## Crystals that contain silicon and their minimum direct gaps

This table contains 14 crystals that contain silicon. Their minimum direct gaps were computed with HSE06@PBE in GPAW 26.7.0. Prior to these calculations, the structures were relaxed with PBEsol. The column of mean atomic mass is taken from the formulae and does not depend on the calculations.

```
crystal,mean atomic mass (u),minimum direct gap (eV)
Ba2SiO4 (Pnma),52,6.65
HfSiO4 (P-6m2),45,6.38
SiSn3O8 (P2),43,3.48
Si3Ge (C2/m),39,1.49
CdSiO3 (C2/m),38,3.50
Ga4SiSnO10 (Amm2),37,4.32
SnSiO4 (P2_1/c),35,3.98
SnSiO4 (P-4m2),35,3.51
Zr3Si3N8 (P-6),34,3.29
ZrSiO4 (F-43m),31,6.48
ZrSi2GeO8 (C2/m),29,5.16
Mg2SiGeN4 (I-4),26,4.88
Si3GeO8 (Pmmm),24,5.98
MgSiN2 (R3m),20,2.96
```

The minimum direct gap and the mean atomic mass vary largely independently of each other in the table.